Each row is one of 19 films that contain antimony. The columns give the electron affinity, band gap and ionisation energy. These are calculated values (PBEsol, SIESTA 5.4.2). The structures used here come from an earlier relaxation with PBE, which is another method.

```
crystal            crystal structure                     film  electron affinity (eV)  band gap (eV)  ionisation energy (eV)
AlIn2Sb2As(11-20)               P3m1                    4.5 Å                     3.6           1.39                    4.97
Al2Ga3SbAs4(010)                Imm2                    8.3 Å                     4.0           0.84                    4.79
SrCd2Sb2(11-20)                P-3m1                    9.6 Å                     3.1           0.74                    3.88
Al3InSb2P2(010)                   Cm                    8.4 Å                     4.0           1.08                    5.07
AuGe2SbTe5(11-20)               P3m1                    8.6 Å                     4.3           0.33                    4.64
NaSb(001)                     P2_1/c                   11.2 Å                     2.5           0.79                    3.25
AlIn4SbP4(010)                    Cm                    4.2 Å                     3.6           1.77                    5.34
Ga4InSb5(11-20)                  R3m                    4.5 Å                     3.7           1.06                    4.79
ZnSiSb2(11-20)                   R3m                    4.3 Å                     4.3           0.70                    4.97
Al6Sb2AsP3(100)                   C2                   12.3 Å                     4.3           0.84                    5.10
GaInSbAs(11-20)                 P3m1                    8.7 Å                     3.8           1.04                    4.85
Ga5Sb3As2(11-20)                 R3m                    6.4 Å                     4.5           0.24                    4.74
In3SbAs2(100)                   Imm2                    8.9 Å                     4.0           0.83                    4.78
KSbO3(11-20)                     R-3                   11.0 Å                     3.8           2.20                    6.05
In5SbAsP3(11-20)                 R3m                    8.7 Å                     3.9           1.02                    4.95
Ge2BiSbTe5(010)                   Cm                   12.3 Å                     4.1           0.67                    4.74
GaInSbP(11-20)                   R3m                    8.6 Å                     3.8           0.90                    4.73
Al2Ga3SbN6(100)                    –  10 Å, Sb at the surface                     2.9           2.20                    5.11
Ga5SbAs4(11-20)                  R3m                    8.3 Å                     3.8           1.00                    4.82
```

KSbO3(11-20) has the highest ionisation energy in the table, with 6.05 eV. NaSb(001) has the lowest ionisation energy, with 3.25 eV. Crystals with a larger band gap tend to have a higher ionisation energy as well. Not all crystals follow it. GaInSbP(11-20) has a larger band gap than ZnSiSb2(11-20), 0.90 eV versus 0.70 eV. Its ionisation energy, however, is lower: 4.73 eV versus 4.97 eV. Ga4InSb5(11-20) and Al6Sb2AsP3(100) are also an exception. Ga4InSb5(11-20) has the larger band gap (1.06 eV against 0.84 eV). But its ionisation energy is lower: 4.79 eV against 5.10 eV.